This table holds calculated values of the density and minimum direct gap for 7 crystals of space group R-3m, obtained with r2SCAN+rVV10 in VASP.

\begin{tabular}{lrr}
\hline
crystal & density (g/cm³) & minimum direct gap (eV) \\
\hline
K2BrCl & 2.5 & 5.2 \\
MgTe & 3.8 & 2.7 \\
BSe & 4.6 & 3.2 \\
KLaTe2 & 4.7 & 2.4 \\
NaCuBr2 & 4.7 & 1.9 \\
Sb2Se3 & 5.9 & 0.1 \\
Ge2Pb3Se5 & 7.4 & 0.3 \\
\hline
\end{tabular}

On the whole, the minimum direct gap falls as the density rises, with some exceptions. BSe and MgTe go against this tendency: BSe has the higher density (4.6 g/cm³ against 3.8 g/cm³), yet its minimum direct gap is larger (3.2 eV against 2.7 eV). The density is highest for Ge2Pb3Se5, at 7.4 g/cm³, and lowest for K2BrCl, at 2.5 g/cm³.